I calculated the minimum optical phonon frequency and density of 16 crystals of space group Pmmm that contain germanium with PET-OMat-S in UPET, and the results are in the table below.

| crystal | min. optical phonon at Γ (cm⁻¹) | density (g/cm³) |
|---|---|---|
| Ta4Si3Ge | −98 | 11.31 |
| Ta3NbGe4 | −76 | 10.50 |
| Zr2SiGe | 93 | 6.26 |
| HfNbSiGe | −26 | 8.83 |
| HfTi3Si2Ge2 | −72 | 6.68 |
| ZrHfGe2O8 | 47 | 6.52 |
| Zr2SiGeTe8 | −77 | 5.60 |
| Ti8Si7Ge | 74 | 4.54 |
| Cr3GeO8 | 113 | 4.98 |
| ZrHfSiGe | 86 | 8.26 |
| Ti4Si3Ge | −69 | 4.81 |
| Ta3Ge5 | 36 | 11.00 |
| Ge2Sn2TeS3 | −163 | 5.14 |
| Ti2SiGe | 87 | 5.27 |
| Rb2Ge2I3Cl3 | −168 | 3.67 |
| TiTaGe2 | 93 | 9.43 |

Comparing the minimum optical phonon frequency with the density, there is no clear relation between them for this set of crystals. The minimum optical phonon frequency ranges from −168 cm⁻¹ for Rb2Ge2I3Cl3 to 113 cm⁻¹ for Cr3GeO8. In the phonon table, a negative frequency stands for an imaginary one. It means the structure is not stable in this form.